# Maximum zone-centre phonon frequency without LO shift, elastic constant C13, elastic constant C33 and elastic constant C44 of crystals that contain tantalum

Calculated values of maximum zone-centre phonon frequency without LO shift, elastic constant C13, elastic constant C33 and elastic constant C44 are given below for 21 crystals that contain tantalum. All were obtained with MACE-MPA-0 using MACE.

| crystal | structure | max. phonon at Γ, no LO shift (cm⁻¹) | C13 (GPa) | C33 (GPa) | C44 (GPa) |
|---|---|---|---|---|---|
| TiTaNb2 | P4mm | 201.81 | 124 | 148.03 | 6.83 |
| TaCo2Ir | P4/mmm | 211.76 | 209 | 404.50 | 179.40 |
| TaCo3Ru3Mo | P4mm | 215.46 | 200 | 375.33 | 150.56 |
| TaNbIn2Fe4 | R-3m | 222.96 | 101 | 299.01 | 68.71 |
| TaCo3Ru2 | P3m1 | 249.12 | 133 | 353.06 | 52.37 |
| TaNbP2 | P-6m2 | 250.24 | 127 | 397.48 | 142.57 |
| CsTaCl3 | P6_3/mmc | 264.52 | 13 | 74.19 | 10.99 |
| TaMnP2 | P-3m1 | 306.80 | 133 | 260.19 | 159.16 |
| TaAl2Rh | P4/mmm | 322.89 | 167 | 191.29 | 106.68 |
| HfTa3As2C2 | P3m1 | 418.55 | 178 | 321.66 | 90.01 |
| HfTi2Ta2N5 | R3m | 533.83 | 238 | 381.03 | 146.66 |
| TaV6N7 | R-3 | 546.92 | 183 | 299.80 | 75.39 |
| HfTaB2 | P4/mmm | 553.74 | 63 | 543.32 | 95.27 |
| Ta3Nb3C2S4 | P-3m1 | 571.44 | 130 | 278.50 | 16.84 |
| TaCrWN3 | P-6 | 584.56 | 225 | 595.86 | 70.91 |
| TaNb3CO3 | R3m | 587.71 | 187 | 367.57 | 47.84 |
| TaVMoC3 | P3m1 | 616.19 | 240 | 544.24 | 177.09 |
| HfTa2C3 | P-3m1 | 635.68 | 218 | 637.99 | 246.59 |
| Ti4TaC5 | I4/mmm | 641.96 | 119 | 634.67 | 189.35 |
| TaSiC2 | R3m | 645.36 | 121 | 226.58 | 42.21 |
| LiTaO3 | R-3 | 785.60 | 18 | 125.80 | 19.36 |

The elastic constant C33 is mostly higher where the elastic constant C44 is higher. This tendency is not followed by TaMnP2 and TaCrWN3. Although TaMnP2 has the higher elastic constant C44 (159.16 GPa against 70.91 GPa), its elastic constant C33 is lower (260.19 GPa against 595.86 GPa). The elastic constant C44 ranges from 6.83 GPa for TiTaNb2 to 246.59 GPa for HfTa2C3.